Summary: volumes per atom of crystals of space group R3m that contain phosphorus

The table lists the volumes per atom of 11 crystals of space group R3m that contain phosphorus, which I calculated with optB88-vdW in CP2K. The mean atomic mass requires no calculation beyond the formula itself.

<table>
<tr><th>crystal</th><th>mean atomic mass (u)</th><th>volume per atom (Å³)</th></tr>
<tr><td>SrPbPI</td><td>113.2</td><td>34.3</td></tr>
<tr><td>In7Sb2P5</td><td>85.9</td><td>29.5</td></tr>
<tr><td>AlGa3Sb3P</td><td>79.1</td><td>27.8</td></tr>
<tr><td>Al3GaSb3P</td><td>68.4</td><td>27.6</td></tr>
<tr><td>Ga7Sb2P5</td><td>63.3</td><td>23.6</td></tr>
<tr><td>AlInAsP</td><td>61.9</td><td>25.0</td></tr>
<tr><td>Al3In2As3P2</td><td>59.7</td><td>24.8</td></tr>
<tr><td>GaBSbP</td><td>58.3</td><td>19.5</td></tr>
<tr><td>Al6GaAs6P</td><td>50.9</td><td>23.2</td></tr>
<tr><td>Al7Sb2P5</td><td>41.9</td><td>23.2</td></tr>
<tr><td>B2PN</td><td>16.7</td><td>8.9</td></tr>
</table>

The largest volume per atom I found is that of SrPbPI (34.3 Å³). The smallest volume per atom is that of B2PN (8.9 Å³). The mean atomic mass and the volume per atom tend to go together: a higher mean atomic mass mostly comes with a larger volume per atom.

An exception to this tendency: GaBSbP has a mean atomic mass of 58.3 u, above the 41.9 u of Al7Sb2P5, but its volume per atom (19.5 Å³) is smaller than that of Al7Sb2P5 (23.2 Å³). I see a steady rise in the volume per atom along Al7Sb2P5 23.2 Å³, Ga7Sb2P5 23.6 Å³, In7Sb2P5 29.5 Å³, a series in which one element moves down its group.